Calculated with r2SCAN in VASP 6.6.1: outward shift of the neighbours, maximum shift of a host atom and defect formation energy for 12 point defects in crystals that contain molybdenum.

```
crystal      crystal structure                                                           defect  mean outward shift of neighbours (Å)  max. shift of a host atom (Å)  defect formation energy (eV)
TaMoS4                       –                              Ta vacancy, sheet, cell of 35 atoms                                  0.04                           0.09                           7.6
CoMo15                   Pm-3m                       Mo vacancy (site 2 of 4), cell of 31 atoms                                 -0.02                           0.03                           3.2
TiTaMo2Si8                C222                                     Mo vacancy, cell of 23 atoms                                 -0.04                           0.19                           3.1
W3MoSi6Ge2                  Pm        Si vacancy (next to 2 Ge, 3 Si and 5 W), cell of 23 atoms                                 -0.02                           0.15                           2.4
Al5CuWMo                P4/mmm                               Al-on-W antisite, cell of 32 atoms                                  0.01                           0.08                           1.7
HfMo2              cubic Laves                              Mo-on-Hf antisite, cell of 24 atoms                                 -0.01                           0.02                           1.1
TaNbAl12Mo2               Pmmm                       Al vacancy (site 2 of 6), cell of 31 atoms                                 -0.04                           0.09                           1.1
MoSi4C5                   P3m1                        C vacancy (site 5 of 5), cell of 39 atoms                                 -0.15                           0.21                           0.9
TaMoCN                   P-6m2                Mo-on-Ta antisite (next to 6 N), cell of 32 atoms                                 -0.01                           0.12                           0.8
V2RuMo                 Heusler                              Mo-on-Ru antisite, cell of 32 atoms                                  0.00                           0.02                           0.5
MoSi2C3                   P3m1                        C vacancy (site 5 of 6), cell of 47 atoms                                 -0.25                           0.28                           0.4
TaW6Mo                    R-3m  Mo-on-W antisite (next to 3 Mo, 1 Ta and 4 W), cell of 32 atoms                                  0.00                           0.01                           0.0
```

A larger outward shift of the neighbours generally goes with a smaller maximum shift of a host atom here, though not in every case. The Ta vacancy in TaMoS4 and the Mo-on-Hf antisite in HfMo2 go against this: the Ta vacancy in TaMoS4 has the larger outward shift of the neighbours (0.04 Å against -0.01 Å) but the larger maximum shift of a host atom (0.09 Å against 0.02 Å). Neutral defects only. Energies assume exchange of atoms with the pure elements.